Calculations with HSE06@PBE in GPAW yielded the electron affinity and band gap of 16 sheets that contain tellurium, which are listed below. Structural relaxation had been carried out beforehand using PBEsol.

```
crystal      electron affinity (eV)  band gap (eV)
W3MoTe8                       3.184           1.63
In2Te5                        3.626           1.68
ZrTe2O8                       5.662           4.74
BiSb3Te4S2                    4.031           1.14
Al8Te2Se5S                    3.565           2.47
BiSbTeS2                      4.569           1.73
W2MoTe6                       3.189           1.65
Bi4Sb2Te7S2                   4.314           1.09
Sb2TeSe2                      4.071           1.14
ZnTeO4                        5.788           3.79
PdPtTe2S2                     3.757           1.90
Bi2Te2S                       4.250           1.53
TeI                           4.315           1.51
SrBi2Te4                      4.124           1.75
BiSb3Te4SeS                   4.062           1.08
SrBiTe2F                      4.397           0.93
```

A comparison of the electron affinity with the band gap reveals no clear trend for the crystals listed.